We calculated the mean nearest-neighbour distance and work function of 6 films with (001) faces with r2SCAN, using VASP, and collect the results in the table below.

| crystal | crystal structure | film | mean nearest-neighbour distance (Å) | work function (eV) |
|---|---|---|---|---|
| NiP2(001) | C2/c | 14.5 Å | 2.1799 | 5.096 |
| Cu5Pt(001) | P2/m | 12.5 Å | 2.5264 | 4.894 |
| TiNbSi4(001) | C2/m | 14.3 Å | 2.4783 | 4.438 |
| In(001) | I4/mmm | 9.1 Å | 3.3304 | 4.045 |
| SrSi2(001) | P4_332 | 8.1 Å | 2.5962 | 3.583 |
| Sr(001) | bcc | 21.0 Å | 4.1757 | 2.550 |

Of all entries, the mean nearest-neighbour distance is largest for Sr(001), at 4.1757 Å, and smallest for NiP2(001), at 2.1799 Å. For the majority of entries, a crystal whose mean nearest-neighbour distance is larger than that of another has a smaller work function. Comparing Cu5Pt(001) and TiNbSi4(001) shows a deviation from this behaviour, since Cu5Pt(001) combines a larger mean nearest-neighbour distance (2.5264 Å against 2.4783 Å) with a work function that is larger (4.894 eV against 4.438 eV).